This table gives surface energy and mean nearest-neighbour distance for 14 films that contain nickel. They were computed in UPET 0.3.1 at the PET-OMat-S level.

| crystal | crystal structure | film | surface energy (J/m²) | mean nearest-neighbour distance (Å) |
|---|---|---|---|---|
| NiAg(11-20) | WC type | 5.4 Å | 1.17 | 2.4911 |
| NiPdSiGe(100) | Pmn2_1 | 3.4 Å | 1.07 | 2.2746 |
| NiSi(001) | P2_13 | 9.0 Å | 0.84 | 2.3237 |
| NiSi2(110) | fluorite | 17.3 Å | 1.09 | 2.3206 |
| Ni2SiGe(010) | Pmc2_1 | 17.3 Å | 1.78 | 2.3101 |
| AlGaNiRu(110) | P4mm | 6.3 Å | 1.60 | 2.5148 |
| NiRe3(0001) | P6_3/mmc | 4.4 Å | 2.73 | 2.5574 |
| Fe2NiPt(010) | C2/m | 5.4 Å | 2.12 | 2.4546 |
| LaNiBN(001) | P4/nmm | 7.5 Å | 0.73 | 1.9054 |
| Co2Ni3Cu2(11-20) | R3m | 3.7 Å | 2.23 | 2.3676 |
| MnNiO2(110) | P4/mmm | 6.5 Å | 0.63 | 2.1428 |
| VNi2(010) | Immm | 5.3 Å | 2.82 | 2.4870 |
| HfNi2Si2(100) | I4/mmm | 5.6 Å | 2.08 | 2.3435 |
| TiNi3(0001) | P6_3/mmc | 10.3 Å | 2.07 | 2.4853 |

Of all entries, VNi2(010) has the highest surface energy (2.82 J/m²) and MnNiO2(110) the lowest (0.63 J/m²). The surface energy and the mean nearest-neighbour distance tend to rise together: a higher surface energy usually goes with a larger mean nearest-neighbour distance. Compare Co2Ni3Cu2(11-20) and AlGaNiRu(110): the surface energy is 2.23 J/m² for Co2Ni3Cu2(11-20) and 1.60 J/m² for AlGaNiRu(110), while the mean nearest-neighbour distance is 2.3676 Å and 2.5148 Å. So the crystal with the higher surface energy here has the smaller mean nearest-neighbour distance.